For this exercise we calculated the band gaps of 15 crystals of two elements with G0W0@PBE, using ABINIT, and collected the results in the table. Before the calculations, all structures were relaxed with a different method, PBEsol. Unlike the other values, the mean atomic mass needs no calculation beyond the formula.

| crystal | structure | mean atomic mass (u) | band gap (eV) |
|---|---|---|---|
| CaO | rock salt | 28.0 | 5.904 |
| SiGe2 | P3m1 | 57.8 | 0.879 |
| GaP | wurtzite | 50.3 | 2.036 |
| BeO | wurtzite | 12.5 | 10.365 |
| BN | zinc blende | 12.4 | 6.120 |
| NaF | rock salt | 21.0 | 10.665 |
| HfO2 | P4_2/mnm | 70.2 | 5.809 |
| RbBr | CsCl type | 82.7 | 6.493 |
| K2S | antifluorite | 36.8 | 4.180 |
| ZrC | zinc blende | 51.6 | 0.568 |
| CaCl2 | Pnnm | 37.0 | 8.572 |
| CaCl2 | fluorite | 37.0 | 7.636 |
| Be2C | antifluorite | 10.0 | 1.947 |
| TiC | zinc blende | 29.9 | 0.688 |
| HfO2 | P4_2/nmc | 70.2 | 6.335 |

- Sorting the crystals by band gap does not bring any order into the mean atomic mass.
- Among the crystals that contain carbon, 3 in number, the band gap averages 1.068 eV. The other crystals average 6.250 eV.
- The band gap ranges from 0.568 eV for ZrC to 10.665 eV for NaF.